We calculated the density of states near the Fermi level and volume per atom of 16 crystals that contain aluminium with r2SCAN, using VASP, and collected the results in the table below.

| crystal | structure | DOS within 0.2 eV of the Fermi level (states/eV per atom) | volume per atom (Å³) |
|---|---|---|---|
| Al4InSb4N | R3m | 0.1 | 26.559 |
| Al2AsN | P3m1 | 0.1 | 15.925 |
| TiNbAl5W | P4/mmm | 0.4 | 15.757 |
| Ta2AlCu | Pmmm | 0.5 | 15.702 |
| Al3Rh | P-6m2 | 0.4 | 15.061 |
| AlPd4 | I4/m | 0.5 | 14.652 |
| NbAlRu2 | Heusler | 0.0 | 14.576 |
| AlCuAg | Imma | 0.2 | 14.521 |
| Al3Cu3Ir2 | P3m1 | 0.3 | 14.303 |
| Al3Cu3Ag2 | C2/m | 0.2 | 14.244 |
| MnAl | CsCl type | 0.5 | 13.845 |
| Al2NiAg | Heusler | 0.2 | 13.812 |
| Al6CuRu2 | C2/m | 0.2 | 13.785 |
| TiAlMoC | P-3m1 | 0.3 | 13.500 |
| Al2CdSnO6 | P-6m2 | 0.1 | 12.321 |
| V2AlC | P6_3/mmc | 0.5 | 11.836 |

Among these crystals, the volume per atom was largest for Al4InSb4N, with 26.559 Å³, and smallest for V2AlC, with 11.836 Å³. Within this set of crystals, the density of states near the Fermi level showed no clear dependence on the volume per atom. For MnAl and Al2NiAg, the volume per atom was almost equal (13.845 Å³ against 13.812 Å³), whereas the density of states near the Fermi level differed clearly (0.5 states/eV per atom against 0.2 states/eV per atom).